## Calculated elastic constant C11, transverse speed of sound and shear modulus of crystals that contain zinc

The following table holds the elastic constant C11, transverse speed of sound and shear modulus of 9 crystals that contain zinc. The values come from calculations in LAMMPS with Stillinger-Weber.

<table>
<tr><th>crystal</th><th>C11 (GPa)</th><th>transverse speed of sound (km/s)</th><th>shear modulus (GPa)</th></tr>
<tr><td>Zn2Cd4TeS5 (P3m1)</td><td>134.78</td><td>2.801</td><td>38.47</td></tr>
<tr><td>Zn6TeS5 (P31m)</td><td>117.60</td><td>2.553</td><td>28.75</td></tr>
<tr><td>Zn2CdTe2Se (I-4m2)</td><td>81.68</td><td>2.049</td><td>23.84</td></tr>
<tr><td>Zn3Cd2Se4S (R3m)</td><td>115.91</td><td>2.476</td><td>32.46</td></tr>
<tr><td>Zn5HgTeS5 (P3m1)</td><td>107.69</td><td>1.615</td><td>13.41</td></tr>
<tr><td>Zn4TeSeS2 (I-42m)</td><td>117.99</td><td>2.681</td><td>34.77</td></tr>
<tr><td>Zn4CdSe3S2 (R3m)</td><td>114.18</td><td>2.610</td><td>33.74</td></tr>
<tr><td>Zn2Cd3Te5 (R3m)</td><td>81.56</td><td>1.869</td><td>20.33</td></tr>
<tr><td>ZnHg7Te5Se3 (R3m)</td><td>71.73</td><td>1.438</td><td>16.32</td></tr>
</table>

Zn2Cd4TeS5 shows the highest elastic constant C11 in the table, 134.78 GPa. The lowest elastic constant C11, 71.73 GPa, belongs to ZnHg7Te5Se3. Crystals with a higher elastic constant C11 tend to have a higher transverse speed of sound. Compared with Zn4CdSe3S2, Zn6TeS5 has a higher elastic constant C11 (117.60 GPa against 114.18 GPa) but a transverse speed of sound that is lower (2.553 km/s against 2.610 km/s). This pair runs against the tendency.